For 17 zinc vacancies, the defect formation energy and maximum shift of a host atom were calculated with PBEsol using Quantum ESPRESSO, and the results are given below.

| crystal | crystal structure | defect | defect formation energy (eV) | max. shift of a host atom (Å) |
|---|---|---|---|---|
| ZnAu | NiAs type | Zn vacancy, cell of 31 atoms | 0.7 | 0.053 |
| ZrZn2 | cubic Laves | Zn vacancy, cell of 23 atoms | 1.9 | 0.064 |
| ZnGeN2 | R-3m | Zn vacancy, cell of 27 atoms | 2.3 | 0.091 |
| Ti3Zn3N | Fd-3m | Zn vacancy (6-fold site), cell of 27 atoms | 1.7 | 0.140 |
| MgZn3O4 | Pm-3m | Zn vacancy, cell of 31 atoms | 3.8 | 0.146 |
| Zn5CdS6 | P3m1 | Zn vacancy (site 3 of 5), cell of 47 atoms | 4.1 | 0.155 |
| ZnS | R3m | Zn vacancy (site 5 of 5), cell of 39 atoms | 2.4 | 0.168 |
| Zn3CdO4 | P3m1 | Zn vacancy (site 1 of 3), cell of 31 atoms | 5.5 | 0.173 |
| Zn2SeS | P3m1 | Zn vacancy (next to 3 S and 1 Se), cell of 35 atoms | 3.5 | 0.212 |
| ZnCdO2 | P3m1 | Zn vacancy (site 1 of 2), cell of 31 atoms | 5.7 | 0.215 |
| ZnSnN2 | R3m | Zn vacancy, cell of 27 atoms | 4.5 | 0.220 |
| ZnPbO2 | P4/nmm | Zn vacancy, cell of 31 atoms | 2.9 | 0.223 |
| Zn11Co2 | I-43m | Zn vacancy (site 2 of 3), cell of 25 atoms | 0.9 | 0.229 |
| MgZn4CdO6 | P3m1 | Zn vacancy (site 3 of 4), cell of 35 atoms | 5.5 | 0.259 |
| ZnSiO3 | R32 | Zn vacancy, cell of 39 atoms | 4.5 | 0.348 |
| Zn5CdO6 | R3 | Zn vacancy (site 1 of 3), cell of 23 atoms | 5.5 | 0.498 |
| MgZnO2 | P3m1 | Zn vacancy, cell of 35 atoms | 5.8 | 0.627 |

Of all entries, the defect formation energy of the Zn vacancy in MgZnO2 was highest (5.8 eV), and that of the Zn vacancy in ZnAu was lowest (0.7 eV). As a tendency, the maximum shift of a host atom was larger for crystals with a higher defect formation energy. The Zn vacancy in MgZn3O4 was an exception when compared with the Zn vacancy in Zn11Co2. Its defect formation energy was higher, 3.8 eV against 0.9 eV, and yet its maximum shift of a host atom was smaller, 0.146 Å against 0.229 Å.

The pure elements served as the reservoir for exchanged atoms, and the defects were neutral.